# Sheets that contain bromine: energy above the bulk and mean nearest-neighbour distance

UPET 0.3.1 was used to calculate energy above the bulk and mean nearest-neighbour distance at the PET-OMat-S+D3(BJ) level for 16 sheets that contain bromine, and the table reports the values obtained.

```
crystal              form  energy above the bulk (J/m²)  mean nearest-neighbour distance (Å)
Ti2BrN2Cl    single layer                          0.35                                 2.23
AuBr             3 layers                          0.31                                 2.49
MgBr2        single layer                          0.20                                 2.68
GaSBr            2 layers                          0.26                                 2.46
Bi2I5Br          4 layers                          0.19                                 3.02
NaLiNb2Br12  single layer                          0.25                                 2.56
MoTe4Br      single layer                          0.39                                 2.76
HfBrN        single layer                          0.32                                 2.33
TiBrN        single layer                          0.29                                 2.20
Cd3Br4Cl2    single layer                          0.19                                 2.73
In2PBr       single layer                          0.21                                 2.68
GaAgBr4      single layer                          0.23                                 2.60
Zn2PBr           3 layers                          0.31                                 2.37
NiBr2            3 layers                          0.29                                 2.53
ZrBrN        single layer                          0.31                                 2.39
SbBr3            2 layers                          0.18                                 2.83
```

- The largest mean nearest-neighbour distance in the table belongs to Bi2I5Br (3.02 Å), the smallest to TiBrN (2.20 Å).
- In general, where the energy above the bulk is higher, the mean nearest-neighbour distance is smaller.
- MoTe4Br and GaSBr deviate from this tendency. MoTe4Br has the higher energy above the bulk of the two (0.39 J/m² against 0.26 J/m²), yet its mean nearest-neighbour distance is larger than that of GaSBr (2.76 Å against 2.46 Å).